# Debye temperature and volume per atom of crystals that contain indium

The Debye temperature and volume per atom shown for these 8 crystals that contain indium come from PET-OMat-S calculations run in UPET 0.3.1.

```
crystal           elastic Debye temperature (K)  volume per atom (Å³)
Y2Sc2InN5 (Cm)                           601.70                13.173
InNi2Au (P4/mmm)                         291.04                14.781
AlInCoCu (P4mm)                          343.32                14.347
In4As3P (I-42m)                          248.36                28.826
ScAl2InN4 (R3m)                          732.69                10.342
GaInAs2 (P-4m2)                          261.24                26.691
Sc2Ga3InN6 (R3)                          488.80                13.455
Ga2InSbN2 (Imm2)                         313.71                17.763
```

ScAl2InN4 has the highest Debye temperature in the table (732.69 K). The lowest belongs to In4As3P (248.36 K). The volume per atom mostly falls as the Debye temperature rises across the table. Ga2InSbN2 runs against this: its Debye temperature is higher than that of InNi2Au (313.71 K against 291.04 K), yet its volume per atom is larger (17.763 Å³ against 14.781 Å³). Averaged over the 3 crystals that contain scandium, the Debye temperature is 607.73 K, against 291.53 K for the rest.